# Table: maximum shift of a host atom and density of states near the Fermi level of point defects in crystals that contain nitrogen

Below are 16 point defects in crystals that contain nitrogen. For each one, the table gives maximum shift of a host atom and density of states near the Fermi level. The values come from r2SCAN calculations in VASP.

| crystal | crystal structure | defect | max. shift of a host atom (Å) | DOS within 0.4 eV of the Fermi level (states/eV per atom) |
|---|---|---|---|---|
| TaN | WC type | H interstitial, cell of 37 atoms | 0.06 | 0.07 |
| AlBSbN | P3m1 | B vacancy, cell of 35 atoms | 0.26 | 0.09 |
| ZrHf2CN2 | P-3m1 | Zr vacancy, cell of 23 atoms | 0.10 | 0.17 |
| Zr2HfCN2 | P3m1 | Zr vacancy (next to 3 C and 3 N), cell of 23 atoms | 0.14 | 0.17 |
| Zr2Hf2C3N | R-3m | C vacancy (next to 3 Hf and 3 Zr), cell of 31 atoms | 0.08 | 0.20 |
| Ti4C3N | Pm-3m | C-on-N antisite, cell of 32 atoms | 0.01 | 0.21 |
| Ta5NbN6 | Pmm2 | N vacancy (site 3 of 4), cell of 23 atoms | 0.03 | 0.24 |
| ZrN | rock salt | B interstitial, cell of 33 atoms | 1.48 | 0.28 |
| ZrHf3N4 | P4/mmm | N vacancy (next to 5 Hf and 1 Zr), cell of 31 atoms | 0.05 | 0.30 |
| TiMo3CN3 | P3m1 | Ti-on-Mo antisite (site 3 of 3), cell of 32 atoms | 0.02 | 0.34 |
| HfTi2CN2 | Imm2 | N vacancy (site 2 of 2), cell of 29 atoms | 0.09 | 0.34 |
| Zr2Ti2CN3 | R3m | N vacancy (site 2 of 3), cell of 31 atoms | 0.10 | 0.35 |
| Hf2Ti3CN4 | R3m | Ti-on-Hf antisite (next to 3 C and 3 N), cell of 40 atoms | 0.04 | 0.35 |
| Ta2N | P-31m | H interstitial, cell of 28 atoms | 0.02 | 0.37 |
| ZrTi3N4 | Pm-3m | Zr vacancy, cell of 31 atoms | 0.12 | 0.40 |
| Ti7WN8 | P-3m1 | O interstitial, cell of 33 atoms | 0.80 | 0.42 |

The O interstitial in Ti7WN8 has the highest density of states near the Fermi level, at 0.42 states/eV per atom. The H interstitial in TaN has the lowest, at 0.07 states/eV per atom. Density of states near the Fermi level does not tell us much about maximum shift of a host atom here. There is no clear pattern.